We calculate the density of states near the Fermi level and substitution energy of 12 point defects in crystals that contain palladium with r2SCAN, using the unnamed code, and collect the results below.

```
crystal,crystal structure,defect,DOS within 0.4 eV of the Fermi level (states/eV per atom),substitution energy (eV)
CuPd,CsCl type,"Pt-doped, cell of 32 atoms",1.03,0.5
Ti2PdPt9,P4/mmm,"Cu-doped, cell of 24 atoms",0.67,0.4
LaPd2Ge2,I4/mmm,"Zr-doped, cell of 25 atoms",0.50,1.7
PdTe2,CdI2 type,"Cl-doped, cell of 54 atoms",0.47,-0.4
ZrPd7As2,I4/mmm,"Nb-doped, cell of 50 atoms",0.46,2.1
Pd3P,Pnma,"Te-doped, cell of 32 atoms",0.36,1.7
Ni2Pd2SiGe3,Pm,"As-doped, cell of 32 atoms",0.34,0.4
AlPd,CsCl type,"Ga-doped, cell of 32 atoms",0.32,0.7
ThAl8Pd4,I4/mmm,"Ag-doped, cell of 26 atoms",0.31,1.8
BaZnPdSb2,P4/nmm,"Bi-doped, cell of 30 atoms",0.28,0.4
Ga5Pd,I4/mcm,"Si-doped, cell of 24 atoms",0.23,0.8
Pd2Si,P-62m,"Sb-doped, cell of 27 atoms",0.18,0.7
```

Pt-doped CuPd has the highest density of states near the Fermi level in the table, at 1.03 states/eV per atom, and Sb-doped Pd2Si the lowest, at 0.18 states/eV per atom. We see no clear trend linking the density of states near the Fermi level to the substitution energy in these data. Each defect is neutral, and its energy counts atoms as exchanged with the pure elements.